For 6 crystals of space group R3m, the minimum optical phonon frequency, density of states near the Fermi level and maximum zone-centre phonon frequency without LO shift were calculated with r2SCAN, using VASP, and are summarised in the table.

| crystal | min. optical phonon at Γ (cm⁻¹) | DOS within 0.2 eV of the Fermi level (states/eV per atom) | max. phonon at Γ, no LO shift (cm⁻¹) |
|---|---|---|---|
| SiSnC2 | 124 | 0.060 | 874 |
| AlBPN | 211 | 0.147 | 837 |
| InBAs2 | 64 | 0.050 | 638 |
| AlBSbAs | 68 | 0.135 | 557 |
| AlBSb2 | 63 | 0.019 | 554 |
| AlInBi2 | 29 | 0.030 | 281 |

Crystals with a higher density of states near the Fermi level tend to have a higher minimum optical phonon frequency as well, though not without exceptions. An exception is seen for AlBSbAs and SiSnC2: AlBSbAs has the higher density of states near the Fermi level of the two (0.135 states/eV per atom against 0.060 states/eV per atom), yet its minimum optical phonon frequency is lower (68 cm⁻¹ against 124 cm⁻¹). At the ends of the range of the density of states near the Fermi level stand AlBPN (0.147 states/eV per atom) and AlBSb2 (0.019 states/eV per atom).